Using UPET with PET-MAD-S 1.6, we calculated the maximum zone-centre phonon frequency without LO shift, minimum optical phonon frequency and density of 7 crystals of four elements. The results are tabulated here.

```
crystal	structure	max. phonon at Γ, no LO shift (cm⁻¹)	min. optical phonon at Γ (cm⁻¹)	density (g/cm³)
Ca3MgC4N8	R-3m	2007	99	2.317
Hf2SiGeO8	C2/m	857	75	7.719
In5As2P2N	R3m	521	34	5.418
Na6LiCuS4	C2/m	484	30	2.082
Al3Ga3AsP5	Pmm2	452	69	3.462
LiCu4Bi2P	P4/mmm	404	-130	6.994
Mg2Pb3SeS4	Imm2	306	-96	6.080
```

The highest density in the table belongs to Hf2SiGeO8 (7.719 g/cm³), the lowest to Na6LiCuS4 (2.082 g/cm³). Across these crystals, maximum zone-centre phonon frequency without LO shift does not follow density in any evident way. Negative entries in the phonon frequency table denote imaginary frequencies, indicating that the structure is not stable in this form.